### Crystals of space group P-3m1, elastic constant C44, mean nearest-neighbour distance and minimum optical phonon frequency from calculation

We report calculated elastic constant C44, mean nearest-neighbour distance and minimum optical phonon frequency for 8 crystals of space group P-3m1. Calculations used PET-MAD-S 1.6 in UPET 0.3.1.

| crystal | C44 (GPa) | mean nearest-neighbour distance (Å) | min. optical phonon at Γ (cm⁻¹) |
|---|---|---|---|
| CaPb2Sb2 | 14.84 | 3.1961 | 44.12 |
| SrHfBr2 | 24.00 | 2.9615 | 50.16 |
| AgAuPd2Sn2 | 4.55 | 2.7666 | 32.04 |
| Y2GaInSe6 | 12.96 | 2.7650 | −45.14 |
| Cs2NaF3 | 17.44 | 2.7298 | 46.86 |
| SiSn | 24.07 | 2.5528 | 55.87 |
| V2In4O7 | 9.98 | 1.9718 | 24.24 |
| Al2GaH9 | 56.89 | 1.7043 | 204.44 |

Al2GaH9 has the highest elastic constant C44 in the table (56.89 GPa), and AgAuPd2Sn2 has the lowest elastic constant C44 (4.55 GPa). The data show a general trend of elastic constant C44 rising with minimum optical phonon frequency. AgAuPd2Sn2 deviates from this trend: its minimum optical phonon frequency (32.04 cm⁻¹) exceeds that of Y2GaInSe6 (−45.14 cm⁻¹), yet its elastic constant C44 (4.55 GPa) is lower than that of Y2GaInSe6 (12.96 GPa). Negative entries in the phonon table denote imaginary frequencies, which indicate that the structure is not stable in this form.